## Calculated gap between filled and empty levels and outward shift of the neighbours for point defects in crystals that contain zinc

Here are 11 point defects in crystals that contain zinc. The gap between filled and empty levels and outward shift of the neighbours in each row come from r2SCAN calculations run in the unnamed code.

```
crystal     crystal structure                                                                defect  gap between filled and empty levels (eV)  mean outward shift of neighbours (Å)
MgZn3Cd2O6                 Cm                            Cd vacancy (site 2 of 2), cell of 35 atoms                                     0.000                                 0.054
ZnGeP2                  I-42d                                    Ge-on-P antisite, cell of 40 atoms                                     0.000                                 0.064
ZnGeO3                    R-3                                          Zn vacancy, cell of 39 atoms                                     0.000                                 0.064
Zn3CdAs8                 C222                            Zn vacancy (site 2 of 2), cell of 23 atoms                                     0.028                                 0.073
ZnCd4Te4Se              I-4m2           Cd-on-Te antisite (next to 2 Cd and 2 Zn), cell of 30 atoms                                     0.348                                -0.050
ZnAl6SiN8                  Pm                            Al vacancy (site 1 of 4), cell of 31 atoms                                     0.573                                 0.212
Zn5CdO6                  P3m1                             O vacancy (site 6 of 6), cell of 35 atoms                                     0.606                                -0.191
Zn3Hg2Se5                 R3m                     Se-on-Hg antisite (site 2 of 2), cell of 30 atoms                                     0.877                                -0.001
MgZnSeS                  P3m1                           Se vacancy (next to 4 Mg), cell of 47 atoms                                     1.735                                -0.273
Zn4TeSe2S               I-42m                                          Se vacancy, cell of 31 atoms                                     2.033                                -0.072
ZnCd3S4                 P-42m  S vacancy, −0.5% biaxial strain in the (001) plane, cell of 31 atoms                                     2.270                                -0.261
```

The outward shift of the neighbours ranges from -0.273 Å for the Se vacancy in MgZnSeS up to 0.212 Å for the Al vacancy in ZnAl6SiN8. Crystals with a larger outward shift of the neighbours mostly have a smaller gap between filled and empty levels.

The Cd vacancy in MgZn3Cd2O6 and the Al vacancy in ZnAl6SiN8 are one counterexample. The outward shift of the neighbours of the Al vacancy in ZnAl6SiN8 (0.212 Å) is larger than that of the Cd vacancy in MgZn3Cd2O6 (0.054 Å), but the gap between filled and empty levels of the Al vacancy in ZnAl6SiN8 (0.573 eV) is larger than that of the Cd vacancy in MgZn3Cd2O6 (0.000 eV). Of the crystals here, 3 contain sulfur. The outward shift of the neighbours averages -0.202 Å among them and 0.028 Å among the rest.